## Films with (100) faces: computed density of states near the Fermi level and work function

Listed here are the density of states near the Fermi level and work function of 10 films with (100) faces. All values were obtained from PBE calculations run in CP2K 2026.2. All structures were relaxed with PBEsol before these calculations were carried out.

| crystal | crystal structure | film | DOS within 0.2 eV of the Fermi level (states/eV per atom) | work function (eV) |
|---|---|---|---|---|
| W2Mo3(100) | C2/m | 3.5 Å | 1.1 | 4.249 |
| Rh3Te2(100) | Cmcm | 5.5 Å | 1.0 | 4.760 |
| MnP(100) | Pnma | 5.1 Å | 0.7 | 4.657 |
| Hf2Mo2CN(100) | Cmmm | 13.9 Å | 0.7 | 3.699 |
| VRuO4(100) | Cmmm | 13.0 Å | 0.6 | 5.403 |
| WSiGe(100) | P4/nmm | 11.4 Å | 0.5 | 4.767 |
| SrNiAgAs2(100) | I-4m2 | 8.5 Å | 0.5 | 3.781 |
| IrWO4(100) | Cmmm | 13.1 Å | 0.5 | 5.562 |
| PdPtSiGe(100) | Pmn2_1 | 5.4 Å | 0.5 | 4.614 |
| Si2Ge2SnC(100) | Imm2 | 5.4 Å | 0.3 | 4.644 |

The largest work function in the table is found for IrWO4(100) (5.562 eV), and the smallest work function for Hf2Mo2CN(100) (3.699 eV). No consistent tendency linking density of states near the Fermi level to work function can be made out from these data.